# Density of states near the Fermi level and work function of films with (100) faces that contain indium

The table lists density of states near the Fermi level and work function for 9 films with (100) faces that contain indium, calculated at the PBEsol level with VASP.

```
crystal,crystal structure,film,DOS within 0.2 eV of the Fermi level (states/eV per atom),work function (eV)
Ti2GaIn4(100),–,"10 Å, Ga at the surface",0.88,3.959
InAu2Sb(100),Pmmn,4.4 Å,0.76,4.319
In3Bi2Sb(100),–,"8 Å, Bi at the surface",0.51,4.375
BaIn4(100),I4/mmm,9.9 Å,0.50,3.770
In4Au(100),C2/m,9.2 Å,0.44,4.077
Al16Ga2In3(100),–,"14 Å, Ga at the surface",0.42,4.148
Ba5Mg3In2Ge5(100),–,"12 Å, In at the surface",0.37,3.270
InCu2Au2Sn(100),I4mm,8.0 Å,0.37,4.599
InPb4Te5(100),I4/mmm,9.0 Å,0.12,4.063
```

Work function and density of states near the Fermi level show no clear relation in this table. Ti2GaIn4(100) has the highest density of states near the Fermi level (0.88 states/eV per atom), InPb4Te5(100) the lowest (0.12 states/eV per atom). Despite similar work functions, 4.077 eV and 4.063 eV, the density of states near the Fermi level of In4Au(100) (0.44 states/eV per atom) differs clearly from that of InPb4Te5(100) (0.12 states/eV per atom).